Each row of the table is one of 8 point defects in crystals that contain oxygen. The columns give the change in volume per atom, maximum gap near the Fermi level and distance to the site's neighbours. All entries were obtained with PBE in SIESTA.

```
crystal   crystal structure                      defect  change in volume (%)  max. gap near the Fermi level (eV)  mean distance to neighbours (Å)
ZrO2                 P2_1/c   S-doped, cell of 24 atoms                 4.123                                3.14                            2.581
Sr5CdO6                Pmmm  La-doped, cell of 24 atoms                 2.581                                1.79                            2.487
TiSiO4                 Cmmm                     12.5% F                 2.091                                1.51                            2.091
HfO2               P4_2/nmc                     6.25% F                 0.462                                4.48                            2.147
InGaZnO4                R3m   N-doped, cell of 28 atoms                 0.312                                0.52                            2.010
AuBiO3                 Ama2                     16.7% N                -0.547                                0.50                            2.005
K2CaC2O6               R-3m                    12.5% Sr                -1.321                                4.13                            2.744
SrZrO3     cubic perovskite   V-doped, cell of 40 atoms                -2.463                                1.65                            1.980
```

The maximum gap near the Fermi level ranges from 0.50 eV for AuBiO3 with 16.7% N to 4.48 eV for HfO2 with 6.25% F. In most pairs of crystals, the one with the larger distance to the site's neighbours also has the larger maximum gap near the Fermi level. S-doped ZrO2 and HfO2 with 6.25% F go against this tendency. S-doped ZrO2 has the larger distance to the site's neighbours, 2.581 Å against 2.147 Å. Yet its maximum gap near the Fermi level is smaller, 3.14 eV against 4.48 eV.